# Crystals that contain antimony and their density of states near the Fermi level, net spin moment per atom and degree of spin polarisation near the Fermi level

We consider here 8 crystals that contain antimony, whose density of states near the Fermi level, net spin moment per atom and degree of spin polarisation near the Fermi level were computed with r2SCAN in the unnamed code and are listed in the table that follows. All structures had been relaxed beforehand at the PBE level.

```
crystal           DOS within 0.2 eV of the Fermi level (states/eV per atom)  net moment per atom (μB)  degree of spin polarisation (%)
InCo2Sb (P2_1)                                                          0.4                      0.58                              1.9
PrSbTe (P4/nmm)                                                         0.2                      0.67                             53.6
CrAlCuSb (P2_1)                                                         0.5                      0.68                             15.6
CrSb2 (I4/mcm)                                                          0.6                      0.99                             19.3
CrSb2 (Pnnm)                                                            0.2                      1.02                             23.2
MnCrAlSb (P2_1)                                                         0.6                      1.26                             67.8
Mn3Pt3SbP2 (P-6)                                                        0.3                      1.30                             32.8
SmSbTe (P4/nmm)                                                         1.2                      1.77                             61.5
```

A higher degree of spin polarisation near the Fermi level tends to accompany a larger net spin moment per atom in this table. Compare PrSbTe with CrSb2 (I4/mcm). With 53.6 % against 19.3 %, PrSbTe has a higher degree of spin polarisation near the Fermi level, yet its net spin moment per atom of 0.67 μB is smaller than the 0.99 μB of CrSb2 (I4/mcm). The extremes of degree of spin polarisation near the Fermi level are found in MnCrAlSb (67.8 %) and InCo2Sb (1.9 %). Whether each of these crystals can be prepared is not something these calculations can establish, and a number of them exist only in theory.